What follows are the calculated change in volume per atom and density of states near the Fermi level of 10 point defects in crystals that contain germanium. The method was r2SCAN, and the program was VASP.

| crystal | crystal structure | defect | change in volume (%) | DOS within 0.4 eV of the Fermi level (states/eV per atom) |
|---|---|---|---|---|
| LiAlGe | half-Heusler | P-doped, cell of 48 atoms | −0.791 | 0.091 |
| Si5GeC4 | Cm | 8.33% N | −0.628 | 0.121 |
| Ge3Sn | R3m | 25% In | −0.269 | 0.162 |
| TiGe2 | Fddd | 8.33% Ta | 0.070 | 0.342 |
| W4Si5Ge3 | Amm2 | 20% Al | 1.208 | 0.242 |
| SiGe4Sn2Pb | Pm | 25% Bi | 2.317 | 0.256 |
| Ta2W3Si8Ge2 | Fmm2 | 25% Bi | 2.671 | 0.240 |
| Si3Ge5C2 | Cm | 10% Sb | 2.710 | 0.099 |
| W2Mo2Si5Ge3 | Amm2 | 25% Sn | 4.471 | 0.335 |
| ZnGeH6 | R-3 | Sb-doped, cell of 32 atoms | 9.704 | 0.110 |

The change in volume per atom spans a range from −0.791 % for P-doped LiAlGe to 9.704 % for Sb-doped ZnGeH6. In this table, the density of states near the Fermi level and the change in volume per atom show no clear relation.